Table of minimum direct gap, ionisation energy and electron affinity for films with (001) faces

For 14 films with (001) faces I ran r2SCAN calculations in VASP. The table shows the resulting minimum direct gap, ionisation energy and electron affinity.

```
crystal,crystal structure,film,minimum direct gap (eV),ionisation energy (eV),electron affinity (eV)
C(001),Ia-3,"6.7 Å, H-capped",3.1,3.7,0.60
CaZnF4(001),I4_1/a,8.2 Å,5.8,8.6,2.82
BaSrTe2(001),–,"13 Å, Ba at the surface",2.0,4.2,2.23
Al4GeO8(001),C2/m,7.6 Å,2.5,6.9,4.33
NaH(001),rock salt,7.2 Å,4.9,4.4,0.60
CsI(001),rock salt,7.8 Å,4.6,5.7,1.05
HfTiO4(001),C2/m,6.5 Å,3.9,7.0,3.23
HfO2(001),Pbca,5.1 Å,3.8,7.7,3.94
TlCl(001),rock salt,19.0 Å,3.2,5.7,2.48
YVO4(001),I4_1/a,5.6 Å,3.5,7.6,4.13
SiGe(001),C2/c,"9.6 Å, H-capped",0.7,4.5,3.82
MgInBr3(001),Pnma,7.6 Å,3.7,6.4,2.84
Li4PH(001),I4_1/a,6.0 Å,2.0,3.5,1.52
KNaTe(001),Pnma,9.2 Å,2.4,3.6,1.23
```

The ionisation energy ranges from 3.5 eV for Li4PH(001) up to 8.6 eV for CaZnF4(001). As a rough trend, the entries with a higher ionisation energy also have a larger electron affinity. I'd point to CaZnF4(001) and Al4GeO8(001) as one exception. The ionisation energy is 8.6 eV for CaZnF4(001) and 6.9 eV for Al4GeO8(001), while the electron affinity is 2.82 eV for CaZnF4(001) and 4.33 eV for Al4GeO8(001), so the electron affinity of CaZnF4(001) is smaller despite its higher ionisation energy. Likewise, NaH(001) has a higher ionisation energy than Li4PH(001) (4.4 eV compared with 3.5 eV), and still its electron affinity is smaller, at 0.60 eV compared with 1.52 eV.